The table below lists the elastic constant C13, Young's modulus and elastic constant C44 of 15 crystals of space group R3m that contain phosphorus, all calculated with GFN1-xTB in tblite 0.8.0.

| crystal | C13 (GPa) | Young's modulus (GPa) | C44 (GPa) |
|---|---|---|---|
| In5P4N | 44 | 64.39 | 19.93 |
| Ga5As2P3 | 34 | 89.56 | 31.41 |
| Ga2In5As3P4 | 44 | 55.68 | 15.79 |
| B5SbAs2P2 | 57 | 280.51 | 103.79 |
| Al3In2AsP4 | 41 | 70.93 | 21.74 |
| Al3GaIn3P7 | 43 | 77.13 | 26.43 |
| Al4InP5 | 40 | 85.62 | 29.10 |
| Al2GaIn4P7 | 43 | 75.05 | 25.67 |
| Ga2In3As4P | 42 | 46.58 | 10.15 |
| Al5As4P | 40 | 77.31 | 25.33 |
| Ga7As3P4 | 33 | 88.97 | 31.37 |
| Al2GaInP4 | 41 | 85.81 | 28.96 |
| Al2Ga2BP5 | 44 | 100.09 | 37.14 |
| In5As3P2 | 42 | 48.24 | 14.78 |
| B5P4N | 77 | 314.54 | 129.10 |

Among these crystals, B5P4N has the highest Young's modulus, at 314.54 GPa, while Ga2In3As4P has the lowest Young's modulus, at 46.58 GPa. The Young's modulus and the elastic constant C44 follow each other fairly well. A higher Young's modulus usually means a higher elastic constant C44.

Compare Al5As4P with Al3GaIn3P7: the Young's modulus is higher for Al5As4P (77.31 GPa against 77.13 GPa), while the elastic constant C44 is lower (25.33 GPa against 26.43 GPa). Of all the crystals, 3 contain boron. Their mean Young's modulus is 231.71 GPa, against 72.11 GPa for the remaining ones.